Below are 6 crystals of space group P-42m that contain sulfur. Their band gap, density, lattice parameter c and volume per atom were computed at the PBE level with CP2K.

| crystal | band gap (eV) | density (g/cm³) | c (Å) | volume per atom (Å³) |
|---|---|---|---|---|
| Li2NbAgS4 | 2.1 | 2.53 | 5.961 | 28.12 |
| ZnGa2S4 | 1.9 | 3.69 | 5.442 | 21.38 |
| Zr2HfTiS8 | 0.6 | 4.58 | 6.128 | 20.10 |
| Zr3HfS8 | 0.9 | 4.72 | 6.297 | 20.76 |
| ZrHf2TiS8 | 0.6 | 5.19 | 6.280 | 20.07 |
| ZrHf3S8 | 0.9 | 5.96 | 6.351 | 20.51 |

- The lattice parameter c ranges from 5.442 Å for ZnGa2S4 to 6.351 Å for ZrHf3S8. So ZrHf3S8 has the largest value, and ZnGa2S4 has the smallest.
- Compare any two crystals in the table. In most cases, the one with the higher density also has the larger lattice parameter c.
- An exception to the trend: ZnGa2S4 has a higher density than Li2NbAgS4 (3.69 g/cm³ against 2.53 g/cm³), but a smaller lattice parameter c (5.442 Å against 5.961 Å).